**Computed longitudinal speed of sound, elastic constant C13, minimum optical phonon frequency and elastic constant C12 of crystals that contain aluminium**

The following longitudinal speed of sound, elastic constant C13, minimum optical phonon frequency and elastic constant C12 of 15 crystals that contain aluminium were calculated with SevenNet 0.13.0 at the SevenNet-l3i5 level.

```
crystal	structure	longitudinal speed of sound (km/s)	C13 (GPa)	min. optical phonon at Γ (cm⁻¹)	C12 (GPa)
AlGaIn2Sb4	P-4m2	3.299	27.6	34.35	21.03
SrZnAlSi2	P3m1	4.864	34.4	73.21	37.11
Al2CoCu2	R3m	6.245	112.7	78.15	142.32
GaAlAs2	P-4m2	4.870	49.2	94.15	31.87
AlCoAgPt	P4mm	4.671	194.6	75.27	153.17
Al4CoNiRh2	I4mm	5.955	156.7	111.68	109.59
AlGaCdTe4	I-4	2.917	21.1	48.00	14.62
AlInO3	R3c	6.969	82.4	145.21	144.78
Gd2TiAlO6	P4/mmm	6.564	118.3	-223.96	158.64
Y2ScAlO6	R-3	6.869	52.8	105.07	131.47
Sc3AlCu2O8	R-3m	6.574	82.3	-52.20	107.31
Al2CoAg	P4/mmm	5.159	102.7	55.59	122.47
La2LuAlO6	R-3	5.701	97.8	65.84	125.80
Zr5AlSiC3	R3m	6.729	96.7	63.34	91.88
LaTiAl2O6	P-3m1	7.011	165.8	93.67	111.97
```

Gd2TiAlO6 has the highest elastic constant C12 in the table (158.64 GPa), and AlGaCdTe4 has the lowest elastic constant C12 (14.62 GPa). In general, the elastic constant C12 is higher where the elastic constant C13 is higher.

Compare Al4CoNiRh2 with AlInO3: the elastic constant C13 is 156.7 GPa against 82.4 GPa, while the elastic constant C12 is 109.59 GPa against 144.78 GPa, so the elastic constant C12 of Al4CoNiRh2 is lower despite its higher elastic constant C13. The comparison of Zr5AlSiC3 with Y2ScAlO6 gives one more exception. Although Zr5AlSiC3 has the higher elastic constant C13 of the two, 96.7 GPa against 52.8 GPa, its elastic constant C12 of 91.88 GPa is lower than the 131.47 GPa found for Y2ScAlO6. For the 3 crystals that contain gallium, the mean elastic constant C12 comes to 22.51 GPa, while the other crystals give 119.71 GPa. In the phonon frequencies listed here, a negative value stands for an imaginary frequency. Such a mode shows that the structure is unstable as given.